The 9 crystals with the hcp structure below are listed with their lattice parameter a, Fermi velocity and density of states near the Fermi level, computed by r2SCAN in the unnamed plane-wave code.

<table>
<tr><th>crystal</th><th>a (Å)</th><th>mean Fermi velocity (×10⁵ m/s)</th><th>DOS within 0.2 eV of the Fermi level (states/eV per atom)</th></tr>
<tr><td>Tl</td><td>3.5690</td><td>11.34</td><td>0.41</td></tr>
<tr><td>Li</td><td>3.0961</td><td>8.42</td><td>0.45</td></tr>
<tr><td>Sn</td><td>3.3994</td><td>13.53</td><td>0.50</td></tr>
<tr><td>Pb</td><td>3.5088</td><td>12.12</td><td>0.52</td></tr>
<tr><td>Os</td><td>2.7372</td><td>8.21</td><td>0.55</td></tr>
<tr><td>Ir</td><td>2.7303</td><td>5.48</td><td>1.13</td></tr>
<tr><td>Ta</td><td>2.8874</td><td>5.07</td><td>1.22</td></tr>
<tr><td>Y</td><td>3.6858</td><td>2.81</td><td>1.87</td></tr>
<tr><td>Sc</td><td>3.3290</td><td>2.37</td><td>1.93</td></tr>
</table>

The table shows a broad inverse relation between Fermi velocity and density of states near the Fermi level: a higher Fermi velocity usually accompanies a lower density of states near the Fermi level. A deviation: Sn has Fermi velocity 13.53 ×10⁵ m/s and density of states near the Fermi level 0.50 states/eV per atom, while Tl has Fermi velocity 11.34 ×10⁵ m/s and density of states near the Fermi level 0.41 states/eV per atom. Although the Fermi velocity of Sn is higher, its density of states near the Fermi level is higher. No crystal in the table exceeds Sn in Fermi velocity (13.53 ×10⁵ m/s), and none falls below Sc (2.37 ×10⁵ m/s).